For 10 films that contain nickel, we calculated the surface energy, maximum atomic spin moment and density of states near the Fermi level with PBE, using VASP, and the results are collected in the table below.

| crystal | crystal structure | film | surface energy (J/m²) | max. spin moment of an atom (μB) | DOS within 0.2 eV of the Fermi level (states/eV per atom) |
|---|---|---|---|---|---|
| Ni2CuIr(110) | Pmmm | 8.5 Å | 1.848 | 0.431 | 1.500 |
| NiPt(100) | C2/m | 17.4 Å | 1.640 | 0.822 | 1.569 |
| NiPd(10-11) | R-3m | 9.3 Å | 1.486 | 0.837 | 1.658 |
| Ni2Pt(010) | P2_1/m | 6.7 Å | 2.009 | 0.858 | 1.649 |
| CoNi2Pd(010) | C2/m | 5.2 Å | 1.946 | 2.027 | 1.480 |
| CoNiF4(010) | Cmmm | 10.0 Å | 0.485 | 2.778 | 0.482 |
| FeNi(001) | P2/m | 14.4 Å | 1.978 | 2.804 | 0.899 |
| Fe4Ni(100) | C2/m | 11.6 Å | 2.649 | 2.849 | 0.985 |
| FeNi2Pt(110) | Pmmm | 4.2 Å | 1.700 | 3.047 | 1.075 |
| MnNi(110) | P4/mmm | 10.4 Å | 1.696 | 3.741 | 0.584 |

Within this table, the surface energy and the maximum atomic spin moment show no clear relation to each other. The highest surface energy in the table belongs to Fe4Ni(100) (2.649 J/m²), and the lowest belongs to CoNiF4(010) (0.485 J/m²).